This table covers 10 crystals of space group Pm. Their effective hole mass, mean nearest-neighbour distance, density and effective electron mass come from PBEsol calculations run in VASP 6.6.1.

| crystal | hole mass (mₑ) | mean nearest-neighbour distance (Å) | density (g/cm³) | electron mass (mₑ) |
|---|---|---|---|---|
| ZrSiGeSnO8 | 1.683 | 1.903 | 5.762 | 0.370 |
| La2Lu2N3F3 | 1.140 | 2.290 | 7.832 | 0.732 |
| MgZn2HgS4 | 0.353 | 2.361 | 4.675 | 0.140 |
| MgCd3S4 | 0.427 | 2.486 | 4.197 | 0.162 |
| GeSnS2 | 0.245 | 2.494 | 4.995 | 0.196 |
| AlInPBr | 0.581 | 2.509 | 4.243 | 0.341 |
| NaLaZn3CdP4 | 0.288 | 2.523 | 4.976 | 0.314 |
| Mg4TeSe2S | 0.507 | 2.537 | 3.218 | 0.198 |
| Mg7HgTe8 | 0.372 | 2.789 | 4.306 | 0.151 |
| Cs2Mg2I3Cl3 | 0.742 | 2.854 | 3.835 | 0.314 |

The highest density in the table belongs to La2Lu2N3F3, at 7.832 g/cm³, and the lowest to Mg4TeSe2S, at 3.218 g/cm³. Crystals with a higher density mostly have a smaller mean nearest-neighbour distance.

Compare NaLaZn3CdP4 with MgCd3S4: the density is 4.976 g/cm³ against 4.197 g/cm³, while the mean nearest-neighbour distance is 2.523 Å against 2.486 Å, so NaLaZn3CdP4 has the larger mean nearest-neighbour distance despite the higher density. Split by whether they contain magnesium, the crystals differ in mean density: 4.046 g/cm³ for those 5, 5.562 g/cm³ for the others. Some of these crystals exist only on paper, and calculations of this kind do not show which can be made.